Here are 7 crystals of two elements, each with its transverse speed of sound and elastic constant C44 as calculated by rigid-ion Morse. The calculations were run in LAMMPS.

| crystal | transverse speed of sound (km/s) | C44 (GPa) |
|---|---|---|
| MgO (wurtzite) | 3.178 | 41 |
| ZnO (wurtzite) | 2.597 | 43 |
| ZnO (zinc blende) | 2.560 | 69 |
| Al2O3 (R-3) | 5.503 | 96 |
| SnO2 (rutile) | 4.091 | 125 |
| SiO2 (rutile) | 6.024 | 129 |
| GeO2 (rutile) | 5.164 | 169 |

As a rule of thumb, the transverse speed of sound follows the elastic constant C44 here. A crystal whose elastic constant C44 is higher mostly has a transverse speed of sound that is higher. Compare ZnO (zinc blende) and MgO: the elastic constant C44 is higher for ZnO (zinc blende) (69 GPa, against 41 GPa), while the transverse speed of sound is lower (2.560 km/s, against 3.178 km/s). In the series SiO2 129 GPa, GeO2 169 GPa, SnO2 125 GPa, only one element changes, moving down a group of the periodic table, but the elastic constant C44 does not rise or fall consistently. The highest elastic constant C44 belongs to GeO2 (169 GPa), while MgO has the lowest (41 GPa).